Here we gather the calculated maximum atomic spin moment and degree of spin polarisation near the Fermi level of 14 crystals that contain vanadium. Every value was obtained with revPBE using SIESTA. It should be kept in mind that the geometries come from a prior relaxation with PBEsol.

| crystal | max. spin moment of an atom (μB) | degree of spin polarisation (%) |
|---|---|---|
| Ti2VMn4W (R-3m) | 0.3 | 29.86 |
| Hf2VMn4W (R-3m) | 0.3 | 35.33 |
| TaVCN (P4/mmm) | 0.6 | 31.83 |
| VO2 (P4_2/mnm) | 1.0 | 98.84 |
| VNi2Sn (Heusler) | 1.1 | 44.70 |
| VBiSe4 (Cmmm) | 1.2 | 39.63 |
| Nb2VN3 (Immm) | 1.3 | 28.60 |
| VCo4Ru5 (P4/mmm) | 1.5 | 29.89 |
| VW2N3 (Immm) | 1.7 | 39.41 |
| VSbO4 (Cmmm) | 1.7 | 82.15 |
| VCr5Co4 (P4/mmm) | 1.7 | 57.24 |
| TaV2CrC4 (C2/m) | 1.8 | 12.81 |
| SrVBi2 (I4/mmm) | 2.9 | 68.67 |
| VFeRu2 (Heusler) | 3.0 | 5.78 |

A mean maximum atomic spin moment of 0.8 μB is found for the 3 crystals that contain tungsten, against 1.6 μB for all the rest. For this set of crystals, the maximum atomic spin moment and the degree of spin polarisation near the Fermi level vary largely independently of one another.